### Results for crystals that contain titanium: mean nearest-neighbour distance and elastic constant C44

Below are calculated values of the mean nearest-neighbour distance and elastic constant C44 for 15 crystals that contain titanium. The method is PET-OMat-S, and the program is UPET.

```
crystal,structure,mean nearest-neighbour distance (Å),C44 (GPa)
TiV2W,Heusler,2.6828,26.67
Ti4CS,I-4m2,2.1510,31.62
TiAl2Co,R-3m,2.5699,45.92
TiIn3O6,R3,2.0771,50.70
Ti2CoSi,F-43m,2.6060,52.01
TiTaCu,P4/nmm,2.7050,62.02
Ti2CdSiO6,P-3m1,1.9655,65.96
Ti3W5,R32,2.6114,73.76
Ti2Al9W,P4/mmm,2.7804,75.69
TiAl2Mo,P4/mmm,2.7463,93.16
Ti2AlCu,I4/mmm,2.7667,94.32
TiMnPb2O6,P4/mmm,2.1150,94.33
ScTiAl2O6,P-3m1,1.9230,122.62
Ti2Mo2CN3,P3m1,2.1597,162.47
HfTi5O6,P-6,2.0438,163.23
```

No clear link between the mean nearest-neighbour distance and the elastic constant C44 can be seen here.